### Calculated density, maximum zone-centre phonon frequency without LO shift, longitudinal speed of sound and elastic constant C11 of crystals that contain tin

For 11 crystals that contain tin, the density, maximum zone-centre phonon frequency without LO shift, longitudinal speed of sound and elastic constant C11 given below were obtained from PBEsol calculations carried out in SIESTA.

| crystal | density (g/cm³) | max. phonon at Γ, no LO shift (cm⁻¹) | longitudinal speed of sound (km/s) | C11 (GPa) |
|---|---|---|---|---|
| SrCaSn2O6 (P4/mmm) | 5.69 | 791 | 6.8 | 311 |
| MgSnN2 (P3m1) | 4.93 | 646 | 6.1 | 200 |
| SnC (zinc blende) | 6.65 | 557 | 6.0 | 200 |
| InPtSn (half-Heusler) | 10.67 | 139 | 3.7 | 147 |
| Hg2SnS3 (P-3m1) | 7.99 | 236 | 3.9 | 119 |
| Cd2SnSe3 (P-3m1) | 6.68 | 172 | 4.0 | 108 |
| LiScSn (half-Heusler) | 4.60 | 463 | 4.6 | 89 |
| MgSnTe2 (P4/mmm) | 5.68 | 140 | 4.0 | 89 |
| KInSn (half-Heusler) | 4.62 | 168 | 3.1 | 53 |
| K4SnP2 (R-3m) | 2.25 | 285 | 3.4 | 32 |
| Cs4SnS4 (P-43m) | 3.86 | 316 | 2.5 | 28 |

Elastic constant C11 and longitudinal speed of sound are positively correlated in this set: crystals whose elastic constant C11 is higher mostly have a higher longitudinal speed of sound. InPtSn and LiScSn run counter to this tendency. With 147 GPa, InPtSn has a higher elastic constant C11 than LiScSn with 89 GPa, but a lower longitudinal speed of sound: 3.7 km/s compared with 4.6 km/s. Among these crystals, SrCaSn2O6 has the highest elastic constant C11 (311 GPa) and Cs4SnS4 the lowest elastic constant C11 (28 GPa).